The table lists the gap between filled and empty levels and maximum atomic spin moment of 10 point defects in crystals that contain niobium, which we calculate with HSE06@PBE in GPAW 26.7.0. We use crystal structures that were previously relaxed with PBE.

| crystal | crystal structure | defect | gap between filled and empty levels (eV) | max. spin moment of an atom (μB) |
|---|---|---|---|---|
| TaNbAl2N4O2 | P1 | 25% C | 2.145 | 0.2 |
| NbAlO4 | C2/m | N-doped, cell of 48 atoms | 2.354 | 0.3 |
| Li2NbBiO6 | R-3 | 16.7% P | 1.578 | 0.3 |
| LiNbO3 | R-3 | Pb-doped, cell of 40 atoms | 0.914 | 0.4 |
| NaLiNb2O6 | R3 | Li interstitial, cell of 41 atoms | 0.862 | 0.4 |
| LiTaNbAgO6 | C2 | Nb interstitial, cell of 31 atoms | 0.850 | 0.4 |
| TaNbB2O8 | I-4m2 | W-doped, cell of 48 atoms | 1.839 | 0.6 |
| Lu2TaNbSi4O16 | P-4m2 | Si vacancy (site 1 of 3), cell of 23 atoms | 2.561 | 0.6 |
| NbBiO4 | P2/c | Mo-doped, cell of 24 atoms | 1.243 | 0.7 |
| TaNbO5 | Cm | Mo-doped, cell of 28 atoms | 1.728 | 0.8 |

We find no clear connection between the gap between filled and empty levels and the maximum atomic spin moment of these crystals. The gap between filled and empty levels ranges from 0.850 eV for the Nb interstitial in LiTaNbAgO6 to 2.561 eV for the Si vacancy in Lu2TaNbSi4O16. Averaged over the 4 crystals that contain lithium, the gap between filled and empty levels is 1.051 eV, compared with 1.978 eV for the rest.